Point defects in crystals that contain oxygen and their calculated gap between filled and empty levels and maximum atomic spin moment

We calculated the gap between filled and empty levels and maximum atomic spin moment of 11 point defects in crystals that contain oxygen with DD-RSH-CAM, using the unnamed code, and the results are collected in the following table. The crystal structures had previously been relaxed with HSE06.

```
crystal   crystal structure                      defect  gap between filled and empty levels (eV)  max. spin moment of an atom (μB)
KPH2O4                 Fdd2  Ge-doped, cell of 32 atoms                                      6.26                              0.46
In2O3                  R-3c                      25% Cu                                      4.43                              1.39
In2Ge2O7               C2/m   B-doped, cell of 33 atoms                                      4.30                              0.45
MnNiHO3              Cmc2_1  Au-doped, cell of 24 atoms                                      4.02                              3.58
ZrO2                 P2_1/c  Mg-doped, cell of 24 atoms                                      3.68                              0.88
LaVO4                P2_1/c   P-doped, cell of 24 atoms                                      3.45                              0.76
In2Si2O7               C2/m  Fe-doped, cell of 44 atoms                                      3.39                              3.81
Al2O3                  C2/m   P-doped, cell of 60 atoms                                      3.33                              0.40
NbInO4                 P2/c   P-doped, cell of 24 atoms                                      2.83                              0.50
Nb2O5                  C2/c  Fe-doped, cell of 28 atoms                                      1.82                              3.88
LaCO                   C2/m   P-doped, cell of 24 atoms                                      1.80                              0.24
```

Of all entries, Ge-doped KPH2O4 shows the largest gap between filled and empty levels, 6.26 eV, and P-doped LaCO the smallest, 1.80 eV. In the present data, the maximum atomic spin moment gives no reliable indication of the gap between filled and empty levels.